For 17 crystals that contain iron, the net spin moment per atom and degree of spin polarisation near the Fermi level were calculated with LDA using FLEUR MaX-R8.1. The results are given in the table below. Before the properties were calculated, each structure had been relaxed at the PBE level. The mean atomic mass was not calculated but followed directly from the formula of each crystal.

| crystal | mean atomic mass (u) | net moment per atom (μB) | degree of spin polarisation (%) |
|---|---|---|---|
| Fe3Pt2 (I4/mmm) | 111.54 | 1.706 | 9.59 |
| Fe3Pd3Pt2 (P-4m2) | 109.62 | 1.309 | 53.53 |
| Fe4CoPt3 (I4/mmm) | 108.44 | 1.685 | 44.04 |
| FeNi2Pt (Pmm2) | 92.08 | 1.160 | 57.29 |
| MnFe2Pd3 (P2/m) | 80.98 | 1.763 | 54.86 |
| FeCoPd (I4mm) | 73.73 | 1.597 | 63.43 |
| FeNi2Rh (Pmm2) | 69.04 | 1.132 | 5.77 |
| VFeNiGe (F-43m) | 59.53 | 0.201 | 34.65 |
| MnFe2Ni3 (P2/m) | 57.12 | 1.611 | 2.49 |
| MnFeNi2 (P4/mmm) | 57.04 | 1.706 | 12.87 |
| MnFe3 (P4/mmm) | 55.62 | 1.790 | 47.75 |
| MnFe2 (Cmmm) | 55.54 | 1.650 | 45.09 |
| Zn2FeSi (Heusler) | 53.67 | 0.403 | 61.52 |
| Fe3Si (Pm-3n) | 48.91 | 1.477 | 4.42 |
| Mn2FeSi (Heusler) | 48.45 | 0.539 | 3.12 |
| Al4Fe2CoRh (P4/mmm) | 47.68 | 0.118 | 56.14 |
| FeCoB2 (P2_1/m) | 34.10 | 0.237 | 59.65 |

- The degree of spin polarisation near the Fermi level ranged from 2.49 % for MnFe2Ni3 to 63.43 % for FeCoPd.
- The data gave no indication that the degree of spin polarisation near the Fermi level and the net spin moment per atom were related.
- Averaged over the 4 crystals that contain cobalt, the degree of spin polarisation near the Fermi level was 55.81 %, whereas the average over the rest was 30.23 %.